## Formation energy and minimum direct gap of crystals of space group C2/m

The table lists the formation energy and minimum direct gap of 16 crystals of space group C2/m, calculated with PBE in GPAW. The mean atomic mass is not a result of the calculations. It follows from the chemical formula.

```
crystal     formation energy (eV/atom)  minimum direct gap (eV)  mean atomic mass (u)
LuAlO3                         −3.0739                      4.2                  50.0
Ba2LaTaO6                      −3.0651                      3.7                  69.1
Cs4RbF5                        −2.6297                      5.5                  71.2
Mg5ZnO6                        −2.4524                      3.5                  23.6
Mg3CdO4                        −2.2048                      2.6                  31.2
V2ZnO6                         −2.0758                      2.4                  29.3
CdSiO3                         −1.9457                      2.1                  37.7
TaNO                           −1.8754                      2.5                  70.3
Ta2Cu2O7                       −1.8388                      1.0                  54.6
LuAlS3                         −1.4689                      1.9                  59.6
Sc4InN5                        −1.4398                      1.4                  36.5
NaSn2BiO6                      −1.4142                      2.1                  56.5
ScIn3Cu4O8                     −1.4141                      0.7                  48.2
AlIn2Cu3O6                     −1.3661                      1.2                  45.3
LuAlSe3                        −1.2295                      1.4                  87.8
As4TeSeO4                      −0.4971                      0.4                  57.0
```

The largest and smallest values of the minimum direct gap are those of Cs4RbF5 (5.5 eV) and As4TeSeO4 (0.4 eV). Crystals with a larger minimum direct gap generally have a lower formation energy. Although NaSn2BiO6 has a larger minimum direct gap than Ta2Cu2O7 (2.1 eV and 1.0 eV), its formation energy of −1.4142 eV/atom is higher than the −1.8388 eV/atom of Ta2Cu2O7. For LuAlO3 4.2 eV, LuAlS3 1.9 eV, LuAlSe3 1.4 eV, which differ only in one element taken from successive periods of the same group, the minimum direct gap decreases steadily.